**A table of films that contain vanadium with their surface energy and mean nearest-neighbour distance**

We list below the surface energy and mean nearest-neighbour distance of 10 films that contain vanadium. None of these numbers is measured: all come from PET-OMAD-S calculations run in UPET 0.3.1.

```
crystal       crystal structure    film  surface energy (J/m²)  mean nearest-neighbour distance (Å)
VIrO4(100)                 Cmmm  12.6 Å                  1.145                                 1.89
NbVN2(11-20)               P3m1   4.7 Å                  1.398                                 1.90
VNiF(11-20)                 R3m   5.2 Å                  1.475                                 2.08
TiTaVC3(110)               I4mm   8.6 Å                  1.600                                 2.05
Ti3VCN(100)                Imm2   8.1 Å                  2.166                                 2.00
VPt2(001)                  Immm  16.9 Å                  2.335                                 2.66
HfVN2(11-20)              P-6m2   5.9 Å                  2.345                                 1.99
VWSi4(010)                 Cmmm  15.6 Å                  2.454                                 2.53
TiVSi4(110)                F222   8.1 Å                  2.588                                 2.46
VW2(001)                   Fmmm   6.5 Å                  3.327                                 2.58
```

The surface energy ranges from 1.145 J/m² for VIrO4(100) up to 3.327 J/m² for VW2(001). There is a tendency for the mean nearest-neighbour distance and the surface energy to rise together: crystals with a larger mean nearest-neighbour distance usually have a higher surface energy. One exception: VNiF(11-20) has a larger mean nearest-neighbour distance than HfVN2(11-20) (2.08 Å against 1.99 Å), while its surface energy is lower (1.475 J/m² against 2.345 J/m²). The same kind of exception appears with VPt2(001) and TiVSi4(110). Here VPt2(001) is the one with the larger mean nearest-neighbour distance, 2.66 Å as opposed to 2.46 Å, yet the surface energy of VPt2(001), 2.335 J/m², is lower than the 2.588 J/m² found for TiVSi4(110).